# Calculated lattice parameter a, band gap, maximum zone-centre phonon frequency without LO shift and minimum optical phonon frequency for crystals with the antifluorite structure

The table below lists the lattice parameter a, band gap, maximum zone-centre phonon frequency without LO shift and minimum optical phonon frequency of 6 crystals with the antifluorite structure, all calculated with WC in GPAW 26.7.0.

```
crystal  a (Å)  band gap (eV)  max. phonon at Γ, no LO shift (cm⁻¹)  min. optical phonon at Γ (cm⁻¹)
Li2O     4.646          4.796                                530.21                              445
K2S      7.339          2.404                                164.10                              127
K2Te     8.099          2.208                                110.01                              104
Ga2Au    6.111          0.000                                151.38                              146
In2Si    6.647          0.000                                178.69                              107
In2Ge    6.763          0.000                                119.61                              100
```

The highest minimum optical phonon frequency belongs to Li2O, at 445 cm⁻¹. At the other end sits In2Ge, whose minimum optical phonon frequency of 100 cm⁻¹ is the lowest in the table. Next, compare lattice parameter a and minimum optical phonon frequency. In this table, a larger lattice parameter a usually goes along with a lower minimum optical phonon frequency. Looking closely, K2S and In2Si do not fit the pattern. The lattice parameter a is 7.339 Å for K2S and 6.647 Å for In2Si, while the minimum optical phonon frequency is 127 cm⁻¹ for K2S and 107 cm⁻¹ for In2Si, so the minimum optical phonon frequency of K2S is higher. Band gaps calculated with WC are usually smaller than measured ones.